### Calculated defect formation energy and maximum gap near the Fermi level of point defects in crystals that contain oxygen

For 17 point defects in crystals that contain oxygen, the defect formation energy and maximum gap near the Fermi level given below were calculated with PBE using SIESTA.

| crystal | crystal structure | defect | defect formation energy (eV) | max. gap near the Fermi level (eV) |
|---|---|---|---|---|
| MgZnO2 | Cmmm | Zn vacancy, cell of 31 atoms | 6.08 | 2.111 |
| Nb2O5 | C2/c | O vacancy (next to 3 Nb), cell of 27 atoms | 5.73 | 2.109 |
| K2TaNbO6 | P4mm | O vacancy (next to 1 Nb), cell of 29 atoms | 5.67 | 1.670 |
| MgZn4O5 | R3m | O vacancy (site 2 of 5), cell of 29 atoms | 5.59 | 0.697 |
| Si2GeSnO8 | Cmm2 | Sn-on-Si antisite (site 2 of 2), cell of 24 atoms | 4.74 | 2.096 |
| Na2CO3 | C2/m | O vacancy (site 1 of 2), cell of 35 atoms | 4.70 | 2.956 |
| Si3GeO8 | Cmmm | O interstitial, cell of 25 atoms | 4.40 | 3.340 |
| MgZn3O4 | I-42m | O vacancy, cell of 31 atoms | 4.39 | 1.386 |
| Sc2GaInO6 | R3 | O vacancy (site 2 of 2), cell of 39 atoms | 4.19 | 2.106 |
| HfSnO4 | Cmmm | O vacancy (next to 2 Hf and 1 Sn), cell of 23 atoms | 4.19 | 1.948 |
| Hf4Si2GeSnO16 | P-4m2 | O vacancy (site 3 of 4), cell of 23 atoms | 3.13 | 2.173 |
| ZrHf3O8 | I-42m | H interstitial, cell of 25 atoms | 2.75 | 3.762 |
| Li2VAlO4 | P2/m | Li-on-Al antisite, cell of 32 atoms | 0.84 | 1.345 |
| Ba2ScTaO6 | Pmm2 | H interstitial, cell of 31 atoms | 0.75 | 1.731 |
| TaNbO5 | P2_1/m | Ta-on-Nb antisite, cell of 28 atoms | -0.70 | 1.872 |
| ZrHf2Si4SnO16 | Immm | Hf-on-Si antisite (site 2 of 2), cell of 24 atoms | -2.66 | 2.395 |
| ZrHfGe2O8 | I-4 | Hf-on-Ge antisite (site 2 of 2), cell of 24 atoms | -5.53 | 3.859 |

The table shows no clear relation between the maximum gap near the Fermi level and the defect formation energy. A mean maximum gap near the Fermi level of 3.339 eV applies to the 3 crystals that contain zirconium, while the rest average 1.967 eV. The maximum gap near the Fermi level is largest for the Hf-on-Ge antisite in ZrHfGe2O8, with 3.859 eV, and smallest for the O vacancy in MgZn4O5, with 0.697 eV.